The table lists the minimum direct gap, electron affinity and ionisation energy of 9 single layers, calculated with PBE+D3(BJ) in Quantum ESPRESSO. Relaxation of the crystal structures had been done with PBEsol before the present calculations.

| crystal | minimum direct gap (eV) | electron affinity (eV) | ionisation energy (eV) |
|---|---|---|---|
| InS | 2.1 | 4.43 | 6.4 |
| As2Se3 | 0.9 | 4.33 | 5.1 |
| InSe | 1.8 | 4.30 | 6.0 |
| As2Te3 | 0.9 | 4.02 | 4.7 |
| InTe | 1.7 | 3.79 | 5.5 |
| CuTe2Cl | 1.1 | 4.10 | 5.0 |
| As2S3 | 1.1 | 4.37 | 5.4 |
| CuTe2Br | 1.2 | 4.11 | 5.0 |
| CuTe2I | 1.2 | 4.11 | 5.1 |

Crystals with a larger minimum direct gap tend to have a higher ionisation energy as well, though not without exception. Compare CuTe2Cl and As2Se3: the first has the larger minimum direct gap, 1.1 eV against 0.9 eV, but its ionisation energy is lower, 5.0 eV against 5.1 eV. Averaged over the 3 crystals that contain indium, the minimum direct gap is 1.9 eV. Over the remaining crystals it is 1.1 eV.